## Table of maximum atomic spin moment and maximum gap near the Fermi level for point defects in crystals that contain oxygen

For 16 point defects in crystals that contain oxygen, the maximum atomic spin moment and maximum gap near the Fermi level were calculated with PBE. The calculations were run in CP2K, and the results are collected in the table. The crystal structures had been relaxed with PBEsol before these calculations.

\begin{tabular}{lrrrr}
\hline
crystal & crystal structure & defect & max. spin moment of an atom (μB) & max. gap near the Fermi level (eV) \\
\hline
LaSc2RuO6 & R3 & 25\% Zr & 0.585 & 1.488 \\
AlGaO3 & R-3 & Hg-doped, cell of 40 atoms & 0.136 & 2.840 \\
ZnGa2O4 & spinel & Zn vacancy, cell of 27 atoms & 0.484 & 2.315 \\
TiMnO3 & R-3 & Sb-doped, cell of 40 atoms & 4.616 & 0.507 \\
MgZnW2O8 & P2 & Zn-on-W antisite (site 1 of 2), cell of 24 atoms & 0.000 & 3.025 \\
Si2N2O & Cmc2\_1 & As-doped, cell of 30 atoms & 0.922 & 2.833 \\
SnSiO4 & Cmmm & Sn vacancy, cell of 23 atoms & 0.000 & 2.228 \\
LiBO2 & I-42d & Co-doped, cell of 32 atoms & 2.890 & 3.601 \\
HfZn2GeO6 & R3 & Hf vacancy, cell of 39 atoms & 0.000 & 3.271 \\
MgZn2O3 & P31m & Zn vacancy (site 2 of 2), cell of 35 atoms & 0.000 & 1.827 \\
Ba2TiSnO6 & Amm2 & O vacancy (next to 1 Ti), cell of 29 atoms & 0.000 & 1.987 \\
Ru2BiAsO6 & R3 & Ni-doped, cell of 30 atoms & 0.000 & 0.880 \\
MgZnO2 & R-3m & Mg vacancy, cell of 27 atoms & 0.206 & 2.652 \\
ZrHfSi2O8 & I-4m2 & Zr vacancy, cell of 47 atoms & 0.351 & 4.409 \\
Sr2Zr7O16 & R-3 & H interstitial, cell of 26 atoms & 0.263 & 3.093 \\
ZrO2 & P4\_2/nmc & Bi-doped, cell of 24 atoms & 0.188 & 2.922 \\
\hline
\end{tabular}

Between maximum gap near the Fermi level and maximum atomic spin moment, no clear connection can be made out for these crystals. For the Zr vacancy in ZrHfSi2O8, a maximum gap near the Fermi level of 4.409 eV is calculated, which is the largest in the table. The smallest maximum gap near the Fermi level is that of Sb-doped TiMnO3, 0.507 eV. A mean maximum gap near the Fermi level of 3.475 eV is found for the 3 crystals that contain zirconium, compared with 2.266 eV for the rest.